### Computed volume per atom and density for crystals of space group P-6m2

Take 9 crystals of space group P-6m2. Their volume per atom and density, as listed below, were obtained from MS2 calculations in VASP. The mean atomic mass is not a calculated result. It follows directly from the formula.

<table>
<tr><th>crystal</th><th>volume per atom (Å³)</th><th>density (g/cm³)</th><th>mean atomic mass (u)</th></tr>
<tr><td>Al3Ru3W2</td><td>14.210</td><td>10.98</td><td>94.0</td></tr>
<tr><td>WMo3N4</td><td>9.999</td><td>10.96</td><td>66.0</td></tr>
<tr><td>ZrHfNi6</td><td>12.464</td><td>10.36</td><td>77.7</td></tr>
<tr><td>Y2GaInO6</td><td>13.272</td><td>5.73</td><td>45.8</td></tr>
<tr><td>NbVN2</td><td>9.689</td><td>7.36</td><td>43.0</td></tr>
<tr><td>Nb4Sb2O</td><td>18.380</td><td>8.15</td><td>90.2</td></tr>
<tr><td>In3I2Br</td><td>39.129</td><td>4.80</td><td>113.0</td></tr>
<tr><td>LaScO3</td><td>18.587</td><td>4.14</td><td>46.4</td></tr>
<tr><td>Al3WN4</td><td>8.878</td><td>7.50</td><td>40.1</td></tr>
</table>

In3I2Br has the largest volume per atom here, 39.129 Å³. Al3WN4 has the smallest, 8.878 Å³. The mean atomic mass and the volume per atom tend to move together. A higher mean atomic mass usually comes with a larger volume per atom. There can be exceptions. Compare Al3Ru3W2 with LaScO3. The mean atomic mass is 94.0 u for Al3Ru3W2 and 46.4 u for LaScO3. The volume per atom is 14.210 Å³ for Al3Ru3W2 and 18.587 Å³ for LaScO3. So here the trend breaks, since the volume per atom of Al3Ru3W2 is smaller. Group the crystals. The 3 that contain nitrogen have a mean volume per atom of 9.522 Å³. The remaining ones have a mean of 19.340 Å³.